We ran PBEsol calculations in CP2K for 13 crystals of space group Pmm2 that contain oxygen. The table gives the resulting lattice parameter a and minimum direct gap for each of them.

| crystal | a (Å) | minimum direct gap (eV) |
|---|---|---|
| ZrHf2GeO8 | 3.504 | 1.096 |
| TiWO5 | 3.800 | 0.554 |
| ZrTiGe2O6 | 3.871 | 2.139 |
| Ca2ZrTiO6 | 3.911 | 2.983 |
| Ca2TiSnO6 | 3.922 | 3.227 |
| BaSrTi2O6 | 3.930 | 2.166 |
| ZrTi2Pb3O9 | 3.996 | 2.251 |
| HfTi2Pb3O9 | 3.998 | 2.196 |
| ScTaPb2O6 | 4.027 | 2.494 |
| Sr2ZrTiO6 | 4.035 | 2.854 |
| KLaSn2O6 | 4.088 | 1.342 |
| Ba2ZrTiO6 | 4.119 | 2.678 |
| BaSn2PbO6 | 4.162 | 1.040 |

At the top of the range, the lattice parameter a of BaSn2PbO6 is largest, at 4.162 Å. At the bottom sits ZrHf2GeO8, with 3.504 Å. There is no clear link between the minimum direct gap and the lattice parameter a in these results. In the series Ca2ZrTiO6 3.911 Å, Sr2ZrTiO6 4.035 Å, Ba2ZrTiO6 4.119 Å, only one element changes, moving down its group, and the lattice parameter a rises at every step.